Table of maximum shift of a host atom, maximum gap near the Fermi level and defect formation energy for point defects in crystals that contain nitrogen

The maximum shift of a host atom, maximum gap near the Fermi level and defect formation energy in the following table are calculated values. They were obtained with HSE06 in the unnamed code for 8 point defects in crystals that contain nitrogen.

```
crystal	crystal structure	defect	max. shift of a host atom (Å)	max. gap near the Fermi level (eV)	defect formation energy (eV)
SrN6	Fddd	N vacancy (3-fold site), cell of 55 atoms	0.8	3.59	0.467
BaCuN	C2/c	O interstitial, cell of 37 atoms	0.4	0.61	-0.874
LiH3C3N3ClO3	R3m	H vacancy, cell of 27 atoms	0.4	2.95	3.114
PdN2O6	–	N vacancy, sheet, cell of 35 atoms	1.2	3.06	2.104
ZnN6	C2	N vacancy (site 8 of 8), cell of 41 atoms	1.2	2.45	0.322
SiGe4SnN8	I-4	Si-on-Ge antisite, cell of 28 atoms	0.1	3.24	-2.358
Y2CN2O2	P6_3/mmc	O interstitial, cell of 43 atoms	0.9	4.61	0.830
HC2N3	Cmc2_1	N interstitial, cell of 49 atoms	0.8	2.34	7.512
```

The maximum shift of a host atom and the maximum gap near the Fermi level vary here without any evident relation to each other. The maximum gap near the Fermi level ranges from 0.61 eV for the O interstitial in BaCuN to 4.61 eV for the O interstitial in Y2CN2O2. Among the crystals in the table, 3 contain oxygen. Their mean maximum gap near the Fermi level is 3.54 eV, compared with 2.45 eV for all others. All defects here carry no charge. Their energies refer to atoms exchanged with the pure elements.